## The transverse speed of sound, elastic constant C11, elastic constant C44 and elastic constant C33 of crystals of three elements

For 6 crystals of three elements, we calculated the transverse speed of sound, elastic constant C11, elastic constant C44 and elastic constant C33 with PBE+D3(BJ), using the unnamed code. The results are collected in the table below.

\begin{tabular}{lrrrrr}
\hline
crystal & structure & transverse speed of sound (km/s) & C11 (GPa) & C44 (GPa) & C33 (GPa) \\
\hline
Cd2AsCl & R3m & 1.2 & 59.65 & 5.00 & 32.73 \\
SnSb2O6 & R3 & 1.8 & 71.80 & 25.26 & 137.04 \\
Cd2PCl & R3m & 1.3 & 65.10 & 4.89 & 38.63 \\
As4Te3S3 & R3m & 2.1 & 104.48 & 26.28 & 49.09 \\
NaAsSe2 & R-3m & 2.5 & 99.52 & 30.54 & 69.10 \\
NaBiSe2 & R-3m & 2.0 & 81.68 & 27.39 & 53.26 \\
\hline
\end{tabular}

Crystals with a higher transverse speed of sound tend to have a higher elastic constant C44 as well, though not necessarily without exceptions. One departure concerns Cd2PCl and Cd2AsCl. With 1.3 km/s, Cd2PCl has a higher transverse speed of sound than Cd2AsCl with 1.2 km/s, but its elastic constant C44 is lower: 4.89 GPa compared with 5.00 GPa. At the top end of the elastic constant C44 values sits NaAsSe2 with 30.54 GPa. At the bottom end is Cd2PCl with 4.89 GPa.